This entry collects 10 films with (110) faces that contain chlorine. For each one I list the surface energy and band gap, calculated in GPAW at the r2SCAN level.

```
crystal,crystal structure,film,surface energy (J/m²),band gap (eV)
LiCl(110),rock salt,5.4 Å,0.44,5.32
CaBrCl(110),P2/m,14.2 Å,0.31,5.14
KCl(110),rock salt,8.8 Å,0.30,5.15
Cs2NaInCl6(110),Fm-3m,14.8 Å,0.24,3.48
CsCl(110),CsCl type,8.4 Å,0.19,5.07
Na3BrCl2(110),I4/mmm,8.6 Å,0.17,5.54
Cs2WCl6(110),Fm-3m,3.6 Å,0.15,0.00
CsTlICl(110),P4mm,13.7 Å,0.09,3.41
CuCl(110),zinc blende,9.4 Å,0.07,1.45
Li3ICl2(110),I4/mmm,5.5 Å,0.06,5.82
```

Sorting by the band gap does not bring the surface energy into any recognisable order. The band gap runs from 0.00 eV for Cs2WCl6(110) up to 5.82 eV for Li3ICl2(110).